Below are calculated values for 9 films that contain tungsten. The table gives the density of states near the Fermi level and work function, computed with r2SCAN in VASP 6.6.1. The structures used here were relaxed with PBEsol before these calculations were made.

| crystal | crystal structure | film | DOS within 0.2 eV of the Fermi level (states/eV per atom) | work function (eV) |
|---|---|---|---|---|
| Ta2WMo2(100) | C2/m | 19.4 Å | 0.56 | 3.97 |
| Ta2WSi6(001) | C222 | 13.0 Å | 0.55 | 3.97 |
| TaW(100) | C2/m | 11.2 Å | 0.88 | 4.04 |
| NbWMo(11-20) | P3m1 | 9.0 Å | 0.64 | 4.53 |
| WSiC2(11-20) | P3m1 | 9.3 Å | 0.33 | 4.59 |
| Ta2WMo(010) | Immm | 9.2 Å | 0.69 | 4.81 |
| W2Mo(001) | Fmmm | 13.4 Å | 0.55 | 4.84 |
| AlW2(001) | Fmmm | 13.1 Å | 0.78 | 5.68 |
| IrWO4(001) | P2_1/c | 5.2 Å | 0.56 | 6.11 |

W2Mo(001) and IrWO4(001) are close in density of states near the Fermi level, at 0.55 states/eV per atom and 0.56 states/eV per atom. In work function they are far apart, at 4.84 eV and 6.11 eV. In this table, the density of states near the Fermi level and the work function show no clear relation.